The net spin moment per atom and band gap of crystals that contain nickel

Collected here are the net spin moment per atom and band gap of 9 crystals that contain nickel, as obtained from mBJ calculations in VASP 6.6.1. All calculations start from structures relaxed earlier with PBE. No calculation is needed for the mean atomic mass, which is given by the formula.

| crystal | structure | mean atomic mass (u) | net moment per atom (μB) | band gap (eV) |
|---|---|---|---|---|
| NiO | R-3m | 37.35 | 0.00 | 4.349 |
| NiF2 | rutile | 32.23 | 0.00 | 6.349 |
| KNiF3 | cubic perovskite | 30.96 | 0.00 | 6.393 |
| Na2NiH4Se2O10 | P-1 | 22.45 | 0.11 | 5.083 |
| Li2NiW2O8 | P-1 | 43.71 | 0.15 | 3.499 |
| CoNiF4 | Cmmm | 32.27 | 0.17 | 5.652 |
| LiInNi2F8 | I422 | 32.59 | 0.33 | 5.470 |
| Rb3KNi2O4 | Amm2 | 47.69 | 0.40 | 3.080 |
| Ni4SiGeO8 | F-43m | 33.11 | 0.57 | 3.804 |

At one end of the range lies KNiF3, with a band gap of 6.393 eV. At the other lies Rb3KNi2O4, with 3.080 eV. A tendency can be seen for the mean atomic mass to be lower in crystals whose band gap is larger. Against this trend, NiF2 has a larger band gap than Na2NiH4Se2O10 (6.349 eV and 5.083 eV), but a mean atomic mass that is higher, 32.23 u as opposed to 22.45 u. The 5 crystals that contain oxygen have a mean band gap of 3.963 eV, the others one of 5.966 eV.